# Crystals of three elements: volume per atom and transverse speed of sound

This table covers volume per atom and transverse speed of sound for 11 crystals of three elements. The numbers come from calculations. They were run in MACE with MACE-MPA-0. The mean atomic mass is known from the formula alone. The calculations do not produce it.

```
crystal                volume per atom (Å³)  mean atomic mass (u)  transverse speed of sound (km/s)
LaPbBi2 (P4/mmm)                      31.60                 191.0                               0.9
LaPtBi (half-Heusler)                 27.93                 181.0                               1.7
HfMoC (P3m1)                          13.67                  95.5                               2.2
HfSO (P2_13)                          15.29                  75.5                               2.7
Pd3PtSi8 (C2/m)                       16.16                  61.6                               2.8
HfWO5 (C2)                            12.64                  63.2                               2.8
FeCo2Ni (Pmm2)                        11.20                  58.1                               2.9
Co2NiCu (Imm2)                        11.18                  60.0                               3.0
ScNiSb (half-Heusler)                 19.00                  75.1                               3.2
NbGaO4 (P2_1/c)                       10.32                  37.8                               3.7
Sc3GaN4 (C2/m)                        11.04                  32.6                               5.0
```

Among these crystals, Sc3GaN4 has the highest transverse speed of sound. LaPbBi2 has the lowest one. Compare the mean atomic mass with the transverse speed of sound. Crystals with a higher mean atomic mass mostly have a lower transverse speed of sound. This is a tendency, not a rule. ScNiSb and Pd3PtSi8 break this trend. ScNiSb has the higher mean atomic mass of the two, 75.1 u against 61.6 u. Yet its transverse speed of sound is higher: 3.2 km/s against 2.8 km/s.